# Young's modulus, elastic constant C13 and maximum zone-centre phonon frequency without LO shift across crystals of space group P-6m2

The table lists the Young's modulus, elastic constant C13 and maximum zone-centre phonon frequency without LO shift of 17 crystals of space group P-6m2, calculated with PBEsol in the unnamed code.

```
crystal     Young's modulus (GPa)  C13 (GPa)  max. phonon at Γ, no LO shift (cm⁻¹)
RbPb2AsBr2                   35.0       22.1                                 143.3
RbSn2AsBr2                   34.1       24.1                                 160.1
TiTaAg2                     123.5       75.7                                 220.4
Ni3Cu3Sn2                   154.3      120.2                                 250.7
CuRh3                       277.5      161.5                                 258.1
NbCo6W                      375.6      167.8                                 311.9
Nb2AsP                      285.4      149.9                                 368.2
Ta2AsP                      312.1      159.8                                 380.5
KIn2TlC2                     67.6       15.1                                 503.4
Zr2Ta2VN5                   466.7      122.1                                 621.5
Ta3MoN4                     556.9      189.2                                 626.3
CrMo3N4                     566.7      219.5                                 634.9
Zr2TaNbN4                   436.8      167.9                                 660.9
TaNb5N6                     539.1      181.2                                 666.4
NbVRuC                      215.3      170.5                                 674.3
Ta4NbC5                     359.6      150.5                                 684.0
TiRuWC                      292.2      174.1                                 684.4
```

The maximum zone-centre phonon frequency without LO shift peaks at 684.4 cm⁻¹ for TiRuWC and bottoms out at 143.3 cm⁻¹ for RbPb2AsBr2. The table shows a tendency for the maximum zone-centre phonon frequency without LO shift to increase with the elastic constant C13. Ta3MoN4 and Ta4NbC5 go against this tendency: Ta3MoN4 has the higher elastic constant C13 (189.2 GPa against 150.5 GPa), yet its maximum zone-centre phonon frequency without LO shift is lower (626.3 cm⁻¹ against 684.0 cm⁻¹). A further counterexample comes from Ni3Cu3Sn2 and KIn2TlC2. The elastic constant C13 of Ni3Cu3Sn2 (120.2 GPa) exceeds that of KIn2TlC2 (15.1 GPa), yet Ni3Cu3Sn2 has a maximum zone-centre phonon frequency without LO shift of 250.7 cm⁻¹, which is lower than the 503.4 cm⁻¹ of KIn2TlC2.